For 15 crystals of space group R3m that contain sulfur, the formation energy, mean nearest-neighbour distance and band gap given in the table were obtained from vdW-DF-cx calculations performed with SIESTA 5.4.2. Unlike the other columns, the mean atomic mass was obtained from the formula rather than from the calculations.

```
crystal     formation energy (eV/atom)  mean atomic mass (u)  mean nearest-neighbour distance (Å)  band gap (eV)
GePbSeS                        -0.5387                  97.7                               2.8319           0.24
ReMoS4                         -0.8097                  68.4                               2.4092           0.00
Zn2In2S5                       -0.6870                  57.9                               2.4137           0.23
Zn3Cd5Se7S                     -0.5796                  83.9                               2.5541           0.64
Zn3Hg5Se7S                     -0.3647                 111.5                               2.5717           0.00
Be3HgTe2S2                     -0.4226                  68.4                               2.3150           0.99
Zn5SeS4                        -0.9114                  53.4                               2.3377           1.75
Mg5Zn3Se7S                     -1.0648                  56.4                               2.5205           1.70
WS2                            -1.0311                  82.7                               2.4187           0.93
GaInS2                         -0.6841                  62.2                               2.4640           0.94
MgBe3Te2S2                     -0.7344                  46.3                               2.3012           1.89
Al2CuS4                        -0.8754                  35.1                               2.2937           0.00
Be3CdTe2S2                     -0.5185                  57.3                               2.3112           1.62
ZnBe3Te2S2                     -0.5843                  51.5                               2.2797           1.95
Hg5SeS4                        -0.4119                 121.0                               2.5529           0.00
```

A higher mean atomic mass is mostly found in crystals whose mean nearest-neighbour distance is also larger. Not all pairs follow the trend. For Mg5Zn3Se7S, the mean nearest-neighbour distance is larger than for Be3HgTe2S2 (2.5205 Å against 2.3150 Å), while the mean atomic mass of Mg5Zn3Se7S (56.4 u) is lower than that of Be3HgTe2S2 (68.4 u).